Calculations with SevenNet-0 in SevenNet 0.13.0 give the density, formation energy and lattice parameter a of 10 crystals with the Heusler structure, collected in the table below.

```
crystal	density (g/cm³)	formation energy (eV/atom)	a (Å)
GaPt2Re	17.0	0.001	6.315
ScInCu2	7.2	-0.326	6.414
VAlFe2	6.8	-0.429	5.709
LiGa2Ni	6.6	-0.392	5.919
VFe2Sn	8.7	-0.056	5.980
AlFe2Si	6.3	-0.523	5.607
Ru2SiGe	9.3	-0.394	5.994
NiAg2Sn	9.4	0.152	6.526
Lu2MgGa	7.9	-0.308	7.189
CoNi2Rh	9.8	0.137	5.743
```

GaPt2Re tops the list for density with 17.0 g/cm³, while AlFe2Si comes last with 6.3 g/cm³. Where the formation energy is higher, the density is mostly higher too.

ScInCu2 and Ru2SiGe go against this tendency. ScInCu2 has the higher formation energy (−0.326 eV/atom against −0.394 eV/atom), yet its density is lower than that of Ru2SiGe: 7.2 g/cm³ compared with 9.3 g/cm³. The comparison of NiAg2Sn with GaPt2Re runs against the trend as well. Although NiAg2Sn has the higher formation energy (0.152 eV/atom versus 0.001 eV/atom), the density of NiAg2Sn, at 9.4 g/cm³, is lower than the 17.0 g/cm³ found for GaPt2Re.